Crystals of three elements: formation energies

The formation energies in the following table were computed in VASP 6.6.1 with PBEsol, for 18 crystals of three elements. The mean atomic mass in the table is not a result of the calculations. It follows directly from the formula.

| crystal | structure | mean atomic mass (u) | formation energy (eV/atom) |
|---|---|---|---|
| Ge2SnSe3 | Immm | 83.5 | -0.29 |
| MgSc2Se4 | spinel | 61.4 | -1.57 |
| Pd8Si7Ge | Pm | 70.0 | -0.61 |
| AgGaS2 | Pmn2_1 | 60.4 | -0.43 |
| CaHfS3 | Pnma | 62.9 | -1.82 |
| Ga3SbN4 | P3m1 | 48.4 | -0.20 |
| Li2LaIn | Heusler | 66.9 | -0.33 |
| GaInGe | P6_3/mmc | 85.7 | 0.14 |
| SrCa6Sn | P4/mmm | 55.8 | -0.19 |
| Li2AgGe | Heusler | 48.6 | -0.25 |
| Ge2SnS3 | P4/mmm | 60.0 | -0.30 |
| FeNi2S4 | spinel | 43.1 | -0.49 |
| Ga5Sb4N | I-4 | 85.0 | -0.10 |
| Ge5SnPb4 | Imm2 | 131.1 | 0.24 |
| Mg3BiSb | C2/m | 80.7 | -0.30 |
| Ta3VSe10 | Cm | 98.8 | -0.27 |
| Y4As2S3 | P-6m2 | 66.8 | -1.65 |
| Li3IrN | Pm-3m | 45.4 | 0.48 |

Comparing the formation energy with the mean atomic mass, there is no clear relation between them for this set of crystals. The lowest formation energy belongs to CaHfS3, at -1.82 eV/atom. The highest belongs to Li3IrN, at 0.48 eV/atom.